## Tabulated Young's modulus and lattice parameter c of crystals of space group C2

This table collects the Young's modulus and lattice parameter c of 10 crystals of space group C2. Each value was calculated in GPAW with PBE.

```
crystal      Young's modulus (GPa)  c (Å)
Ta3NbP4                        306   4.73
TaNb3P4                        287   4.73
Si2CO6                         151   5.15
Si2SeS3                         42   5.80
Si2Se3S                         37   5.84
Ge2Se3S                         27   5.93
CsRbGa2S4                       16   6.00
Si2TeS3                         38   6.14
In2CdTe2Se2                     33   6.19
Si2Te3S                         27   6.20
```

Of all entries, Ta3NbP4 shows the highest Young's modulus and CsRbGa2S4 the lowest, with values of 306 GPa and 16 GPa. In general, a higher Young's modulus goes with a smaller lattice parameter c, although the trend is not strict. One counterexample is Si2TeS3, whose Young's modulus of 38 GPa is higher than that of Ge2Se3S (27 GPa). Its lattice parameter c of 6.14 Å is nevertheless larger than the 5.93 Å found for Ge2Se3S. The 6 crystals that contain sulfur have a mean Young's modulus of 31 GPa, while the others average 194 GPa.